## Calculated minimum direct gap and effective hole mass of crystals that contain tungsten

Using CP2K, the minimum direct gap and effective hole mass of 19 crystals that contain tungsten were calculated with PBE. The results are set out in the table below. Before these calculations, the structures were relaxed with PBE+D3(BJ). The column for mean atomic mass is included for comparison. It is fixed by the formula rather than obtained from the calculations.

| crystal | structure | minimum direct gap (eV) | hole mass (mₑ) | mean atomic mass (u) |
|---|---|---|---|---|
| WMoO4 | Cm | 1.40 | 0.5 | 57.3 |
| WO3 | Cmcm | 1.76 | 1.7 | 58.0 |
| WMo3S8 | Cm | 1.43 | 0.7 | 60.7 |
| WMo3S8 | P-6m2 | 1.60 | 0.7 | 60.7 |
| WMo3S8 | Pm | 1.21 | 0.7 | 60.7 |
| W3MoS8 | P-6m2 | 1.52 | 0.7 | 75.3 |
| W2MoSe2S4 | Cm | 1.54 | 0.7 | 83.3 |
| W2MoTeS5 | Cm | 1.48 | 0.8 | 83.5 |
| WMoSe3S | Cm | 1.27 | 0.8 | 91.5 |
| W4Se3S5 | P3m1 | 1.22 | 0.9 | 94.4 |
| WSeS | Cm | 1.38 | 0.7 | 98.3 |
| WSeS | P6_3mc | 1.73 | 0.7 | 98.3 |
| WMoSe4 | P-6m2 | 1.32 | 0.8 | 99.3 |
| W2Se3S | P2/m | 1.16 | 0.8 | 106.1 |
| W3MoSe8 | Pmm2 | 1.07 | 0.8 | 106.6 |
| W3MoSe8 | Imm2 | 1.19 | 0.8 | 106.6 |
| W4Se7S | Cm | 1.21 | 0.8 | 110.0 |
| WTeS | C2/m | 1.12 | 0.9 | 114.5 |
| W3MoTe2Se6 | Pm | 0.95 | 1.0 | 114.7 |

No crystal in the table exceeds WO3 in minimum direct gap, which reaches 1.76 eV there, and none falls below W3MoTe2Se6, at 0.95 eV. There is a tendency for minimum direct gap and mean atomic mass to run in opposite directions: a larger minimum direct gap generally comes with a lower mean atomic mass. The tendency has exceptions. One is WSeS (P6_3mc), which has a larger minimum direct gap than WMo3S8 (Pm) (1.73 eV against 1.21 eV) but a mean atomic mass of 98.3 u, higher than the 60.7 u of WMo3S8 (Pm). With a minimum direct gap of 1.76 eV, WO3 is very close to WSeS (P6_3mc), at 1.73 eV. The mean atomic mass is another matter: 58.0 u for WO3, 98.3 u for WSeS (P6_3mc).